**Calculated volume per atom, elastic constant C12 and elastic constant C44 of crystals of three elements**

The table contains 13 crystals of three elements. For each crystal it shows the volume per atom, elastic constant C12 and elastic constant C44, calculated with SevenNet-0 in SevenNet.

```json
[
  {"crystal": "InCoNi (P3m1)", "volume per atom (Å³)": 13.97, "C12 (GPa)": 136.7, "C44 (GPa)": 9},
  {"crystal": "Au5PdSn6 (P-3m1)", "volume per atom (Å³)": 23.38, "C12 (GPa)": 66.5, "C44 (GPa)": 13},
  {"crystal": "Zn4Te3Se (Pm-3m)", "volume per atom (Å³)": 22.80, "C12 (GPa)": 36.8, "C44 (GPa)": 18},
  {"crystal": "KYF4 (R-3m)", "volume per atom (Å³)": 16.46, "C12 (GPa)": 45.1, "C44 (GPa)": 25},
  {"crystal": "Fe2NiPt (R-3m)", "volume per atom (Å³)": 13.00, "C12 (GPa)": 155.0, "C44 (GPa)": 32},
  {"crystal": "Rb2Sn2O5 (P4/mmm)", "volume per atom (Å³)": 16.96, "C12 (GPa)": 109.6, "C44 (GPa)": 32},
  {"crystal": "MnFe2Ni9 (P-3m1)", "volume per atom (Å³)": 11.12, "C12 (GPa)": 143.7, "C44 (GPa)": 50},
  {"crystal": "Co2RhIr (R-3m)", "volume per atom (Å³)": 12.60, "C12 (GPa)": 216.7, "C44 (GPa)": 53},
  {"crystal": "InFeCo2 (Heusler)", "volume per atom (Å³)": 13.28, "C12 (GPa)": 177.5, "C44 (GPa)": 56},
  {"crystal": "Mg5Cd2O7 (I4/mmm)", "volume per atom (Å³)": 11.07, "C12 (GPa)": 104.9, "C44 (GPa)": 69},
  {"crystal": "FeCo2Pd (P4mm)", "volume per atom (Å³)": 12.34, "C12 (GPa)": 21.5, "C44 (GPa)": 95},
  {"crystal": "FeCoNi2 (F-43m)", "volume per atom (Å³)": 10.98, "C12 (GPa)": 131.7, "C44 (GPa)": 111},
  {"crystal": "TaNb2C3 (P-3m1)", "volume per atom (Å³)": 11.38, "C12 (GPa)": 192.8, "C44 (GPa)": 176}
]
```

Of all crystals in the table, Au5PdSn6 has the largest volume per atom and FeCoNi2 the smallest. As a rule of thumb for this table, the higher the elastic constant C44, the smaller the volume per atom. Not every pair of crystals follows it. Compare Zn4Te3Se and InCoNi. Zn4Te3Se has the higher elastic constant C44, 18 GPa against 9 GPa. Its volume per atom, however, is larger: 22.80 Å³ against 13.97 Å³. For the 5 crystals that contain iron, the mean volume per atom is 12.14 Å³, compared with 16.08 Å³ for the others.